The table holds minimum direct gaps for 12 crystals of space group P3m1. The values come from LDA (VWN) calculations run in FLEUR. The crystal structures were relaxed beforehand with PBE. Unlike the other columns, the mean atomic mass needs no calculation beyond the formula.

```
crystal     minimum direct gap (eV)  mean atomic mass (u)
LaY2ScO6                      3.602                    46
YScAlN3                       1.435                    34
TiSi5C6                       1.316                    22
HfSi5C6                       1.119                    33
CdZnS2                        1.071                    60
Y3Sc2InN6                     0.958                    46
ZrSi5C6                       0.877                    25
Cd3SnSe2S2                    0.669                    85
Sr3SiSe                       0.550                    74
ZnCd3Se2S2                    0.470                    78
LiYTeO                        0.431                    60
Zn4Te3Se                      0.381                    90
```

Minimum direct gap and mean atomic mass tend to move in opposite directions in this table. The tendency fails for LaY2ScO6 and ZrSi5C6. Although LaY2ScO6 has the larger minimum direct gap (3.602 eV against 0.877 eV), its mean atomic mass is higher (46 u against 25 u).